Volume per atom and density for a set of crystals of space group P4/mmm that contain nickel

In UPET, we ran PET-MAD-S 1.6 calculations on 15 crystals of space group P4/mmm that contain nickel. The table holds the resulting volume per atom and density. The column with the mean atomic mass was not calculated in the simulations but taken from the formula of each crystal.

| crystal | mean atomic mass (u) | volume per atom (Å³) | density (g/cm³) |
|---|---|---|---|
| Al8NiCuMo2 | 44 | 17.17 | 4.27 |
| CoNiSi4 | 38 | 12.65 | 5.03 |
| NiRuSi4 | 45 | 13.91 | 5.41 |
| Al2NiCu | 44 | 12.26 | 5.97 |
| Al5CoNi4 | 43 | 11.64 | 6.11 |
| Al3CoNi2 | 43 | 11.58 | 6.15 |
| LaYNi2Se6 | 82 | 20.87 | 6.52 |
| LaYNi2O6 | 44 | 10.59 | 6.92 |
| AlGaNi2 | 54 | 11.81 | 7.52 |
| ZnNi | 62 | 11.49 | 8.96 |
| ZnNiCu2 | 63 | 11.51 | 9.06 |
| Mn2FeNi | 56 | 10.27 | 9.07 |
| CrNi2Mo | 66 | 11.84 | 9.30 |
| NiCu | 61 | 10.84 | 9.36 |
| NiCuHg2 | 131 | 15.61 | 13.92 |

Crystals with a higher mean atomic mass tend to have a higher density as well. Not every pair fits. Take LaYNi2Se6 (mean atomic mass 82 u, density 6.52 g/cm³) and Mn2FeNi (mean atomic mass 56 u, density 9.07 g/cm³): LaYNi2Se6 has the higher mean atomic mass, yet its density is lower. LaYNi2Se6 is less dense than Mn2FeNi although its atoms are heavier. The reason is that they take up more room, 20.87 Å³ per atom against 10.27 Å³, and density is the mean atomic mass divided by the volume per atom. The highest density in the table belongs to NiCuHg2 and the lowest density to Al8NiCuMo2. Among the crystals in the table, 5 contain aluminium. Their mean density is 6.00 g/cm³, compared with 8.36 g/cm³ for all others.